Crystals that contain oxygen compared by minimum direct gaps

The table collects calculated minimum direct gaps for 12 crystals that contain oxygen. The method was HSE06@PBE, and the program GPAW. The crystal structures had been relaxed beforehand with another method, r2SCAN. The mean atomic mass is not a result of the calculations. It follows directly from the chemical formula.

| crystal | structure | minimum direct gap (eV) | mean atomic mass (u) |
|---|---|---|---|
| Ga2O3 | Ia-3 | 4.29 | 37.49 |
| Y2MgO4 | I4/mmm | 4.97 | 38.02 |
| HfPbO3 | P4mm | 3.69 | 86.74 |
| NbSbO4 | Pnna | 4.01 | 46.44 |
| YAlO3 | Pnma | 7.56 | 32.78 |
| SnO2 | C222_1 | 3.93 | 50.24 |
| Si3C2O10 | C2 | 8.06 | 17.88 |
| LaInO3 | Pnma | 4.25 | 60.35 |
| Y2O3 | Pnma | 4.51 | 45.16 |
| LiNbO3 | R3c | 5.59 | 29.57 |
| GeSnO4 | P-42_1m | 2.87 | 42.56 |
| Li2ZrTeO6 | R3 | 5.32 | 32.87 |

There is a tendency for minimum direct gap and mean atomic mass to run in opposite directions: a larger minimum direct gap generally comes with a lower mean atomic mass. The tendency has exceptions. One is LaInO3, which has a larger minimum direct gap than GeSnO4 (4.25 eV against 2.87 eV) but a mean atomic mass of 60.35 u, higher than the 42.56 u of GeSnO4. No crystal in the table exceeds Si3C2O10 in minimum direct gap, which reaches 8.06 eV there, and none falls below GeSnO4, at 2.87 eV.